# Crystals of two elements and their band gaps

The table below lists the band gaps of 10 crystals of two elements, calculated with rev-vdW-DF2 in VASP 6.6.1. All structures had first been relaxed with a separate method, PBE+D3(BJ). Unlike the other columns, the mean atomic mass comes from the chemical formula, not from the calculations.

\begin{tabular}{lrrr}
\hline
crystal & structure & band gap (eV) & mean atomic mass (u) \\
\hline
Li2N3 & C2/m & 0.000 & 11.2 \\
NbCl5 & P2\_1/c & 2.074 & 45.0 \\
SnS2 & CdI2 type & 1.160 & 60.9 \\
HfCl4 & P2/c & 3.851 & 64.1 \\
WS3 & P-42\_1m & 0.566 & 70.0 \\
CuSe & P6\_3/mmc & 0.000 & 71.3 \\
CuSe & P4/nmm & 0.000 & 71.3 \\
SnSe2 & Ibam & 0.834 & 92.2 \\
MoTe2 & P2\_1/m & 0.000 & 117.0 \\
SbI3 & R-3 & 1.965 & 125.6 \\
\hline
\end{tabular}

In this table, band gap and mean atomic mass show no clear relation.